# Calculated density and mean nearest-neighbour distance for crystals of space group P6/mmm

What follows is a table of density and mean nearest-neighbour distance for 14 crystals of space group P6/mmm, computed with PBEsol in VASP 6.6.1. I should add that the mean atomic mass was not calculated in the runs. You get it from the formula alone.

```
crystal     mean atomic mass (u)  density (g/cm³)  mean nearest-neighbour distance (Å)
InBi2                      177.6              9.8                               3.2602
SrSn2                      108.3              5.6                               3.1342
AgSn2                      115.1              8.2                               2.9983
KAu5                       170.7             13.6                               2.8548
LuW6Sn6                    153.1             13.3                               2.8468
CaAg5                       96.6              8.0                               2.8374
Sc2Nb2Al3                   51.0              4.8                               2.6793
Ti                          47.9              4.8                               2.6665
LaEuAl6Ru4                  71.4              6.8                               2.6542
KYCu10                      63.6              7.2                               2.5392
RuSi2                       52.4              6.6                               2.4790
LaH2F                       40.0              3.9                               2.3471
MoTeO6                      39.9              4.5                               1.8998
LiHgC12                     25.1              3.5                               1.6563
```

KAu5 has the highest density in the table, at 13.6 g/cm³. The lowest density belongs to LiHgC12, at 3.5 g/cm³. As a rough guide, the crystals whose mean atomic mass is higher are mostly also the ones whose density is higher. Compare SrSn2 with KYCu10: the mean atomic mass is 108.3 u for SrSn2 and 63.6 u for KYCu10, so SrSn2 has the higher mean atomic mass. Even so, its density of 5.6 g/cm³ is lower than the 7.2 g/cm³ of KYCu10. You might expect the crystal with heavier atoms to be denser, but SrSn2 is the less dense one. Its atoms occupy 31.85 Å³ each, compared with 14.72 Å³ in KYCu10. As density is mean atomic mass divided by volume per atom, the larger volume is what tips the balance.